**A table of minimum optical phonon frequency and density of states near the Fermi level for crystals with the antifluorite structure**

The table below lists the minimum optical phonon frequency and density of states near the Fermi level of 12 crystals with the antifluorite structure, all calculated with PBE in Quantum ESPRESSO.

\begin{tabular}{lrr}
\hline
crystal & min. optical phonon at Γ (cm⁻¹) & DOS within 0.2 eV of the Fermi level (states/eV per atom) \\
\hline
Mg2Sn & 184 & 0.09 \\
Mg2Pb & 164 & 0.11 \\
Ir2P & 176 & 0.30 \\
Rh2P & 241 & 0.33 \\
Ga2Au & 132 & 0.33 \\
In2Cd & 79 & 0.40 \\
Pd2Si & 154 & 0.41 \\
Ga2Pt & 153 & 0.42 \\
Co2P & 299 & 0.53 \\
Mg2Sb & 158 & 0.68 \\
Fe2Ni & 188 & 1.11 \\
V2Ni & 213 & 1.93 \\
\hline
\end{tabular}

The densities of states near the Fermi level scatter without a clear trend when we order the crystals by minimum optical phonon frequency. The density of states near the Fermi level drops steadily down the group, as the series Co2P 0.53 states/eV per atom, Rh2P 0.33 states/eV per atom, Ir2P 0.30 states/eV per atom shows. The density of states near the Fermi level ranges from 0.09 states/eV per atom for Mg2Sn up to 1.93 states/eV per atom for V2Ni.